### A table of volume per atom, elastic constant C12 and elastic constant C33 for crystals that contain nitrogen

The table below lists the volume per atom, elastic constant C12 and elastic constant C33 of 10 crystals that contain nitrogen. All values were calculated with PET-OMat-S using UPET.

\begin{tabular}{lrrr}
\hline
crystal & volume per atom (Å³) & C12 (GPa) & C33 (GPa) \\
\hline
KLiMoN2 (P-4m2) & 15.99 & 112.57 & 83.97 \\
In8Sb3As4N (P3m1) & 30.42 & 42.48 & 84.93 \\
GaIn2AsN2 (P3m1) & 18.33 & 64.10 & 162.47 \\
TaCrN2 (R-3m) & 9.66 & 216.36 & 300.06 \\
TiTa2CrN4 (P3m1) & 12.36 & 175.54 & 318.05 \\
TiNbN2 (P3m1) & 12.83 & 175.28 & 330.25 \\
AlB3As2N2 (R3m) & 11.20 & 261.29 & 408.53 \\
Zr2TaNbN4 (P-6m2) & 11.39 & 177.81 & 514.69 \\
ZrWN2 (P-3m1) & 11.18 & 157.59 & 663.21 \\
TaW3N4 (P-3m1) & 10.48 & 271.98 & 698.52 \\
\hline
\end{tabular}

Crystals with a higher elastic constant C33 tend to have a smaller volume per atom. Zr2TaNbN4 and TaCrN2 are one example that goes against this tendency. Zr2TaNbN4 has the higher elastic constant C33 (514.69 GPa against 300.06 GPa), but its volume per atom is larger: 11.39 Å³ against 9.66 Å³. If we take the 3 crystals that contain arsenic, their mean elastic constant C33 is 218.64 GPa. For the remaining crystals it is 415.54 GPa. The elastic constant C33 of TaW3N4, 698.52 GPa, is the highest in the table, while that of KLiMoN2, 83.97 GPa, is the lowest.